Calculated effective hole mass, effective electron mass and formation energy across crystals of three elements

Covered here: 9 crystals of three elements, each with its effective hole mass, effective electron mass and formation energy as calculated by vdW-DF-cx in SIESTA 5.4.2.

| crystal | structure | hole mass (mₑ) | electron mass (mₑ) | formation energy (eV/atom) |
|---|---|---|---|---|
| MgSiAs2 | Pna2_1 | 0.29 | 0.398 | −0.2940 |
| Li4AgI5 | I4/mmm | 0.43 | 0.792 | −1.4619 |
| Zn4Te3Se | P-43m | 0.19 | 0.082 | −0.3677 |
| Mg5Zn2O7 | Immm | 1.61 | 0.299 | −2.5422 |
| Al8Sb3As5 | Cm | 0.22 | 0.110 | −0.3377 |
| GePbO2 | P4mm | 1.21 | 0.245 | −1.2480 |
| ScSbO3 | R3m | 1.67 | 0.547 | −2.5163 |
| MgGeAs2 | Pna2_1 | 0.15 | 0.064 | −0.2428 |
| ZrSiC2 | P6_3mc | 0.73 | 0.462 | −0.0219 |

Li4AgI5 has the largest effective electron mass in the table, at 0.792 mₑ, and MgGeAs2 the smallest, at 0.064 mₑ. As a rule, though not always, the entries with a larger effective hole mass also show a larger effective electron mass. For Mg5Zn2O7 (effective hole mass 1.61 mₑ, effective electron mass 0.299 mₑ) and Li4AgI5 (effective hole mass 0.43 mₑ, effective electron mass 0.792 mₑ), the tendency fails: the larger effective hole mass belongs to Mg5Zn2O7, yet its effective electron mass is smaller. Averaged over the 3 crystals that contain arsenic, the effective electron mass is 0.191 mₑ. For the rest, it is 0.405 mₑ.